Calculated minimum direct gaps of crystals that contain silicon

The table lists the minimum direct gaps of 10 crystals that contain silicon, calculated with v2-sregTM in VASP. The geometries come from an earlier relaxation with HSE06. The mean atomic mass is not a result of the calculations but follows from the formula.

| crystal | structure | mean atomic mass (u) | minimum direct gap (eV) |
|---|---|---|---|
| SiO2 | C222_1 | 20 | 5.61 |
| Si3N4 | P31c | 20 | 4.96 |
| CaSi2O5 | C2/c | 22 | 5.42 |
| TiSiO4 | F-43m | 23 | 4.61 |
| ZnSiN2 | Pna2_1 | 30 | 3.76 |
| ZrSiO4 | F-43m | 31 | 4.88 |
| SiS2 | C222_1 | 31 | 2.90 |
| HfSiO4 | F-43m | 45 | 4.80 |
| MgSiAs2 | I-42d | 51 | 1.34 |
| SiSe2 | C222_1 | 62 | 2.19 |

- On the whole, the mean atomic mass falls as the minimum direct gap rises, though not in every case.
- An exception is ZrSiO4: its minimum direct gap is larger than that of TiSiO4 (4.88 eV against 4.61 eV), yet its mean atomic mass is higher (31 u against 23 u).
- A further exception is HfSiO4. Its minimum direct gap of 4.80 eV is larger than that of ZnSiN2 (3.76 eV), yet its mean atomic mass of 45 u is higher than the 30 u of ZnSiN2.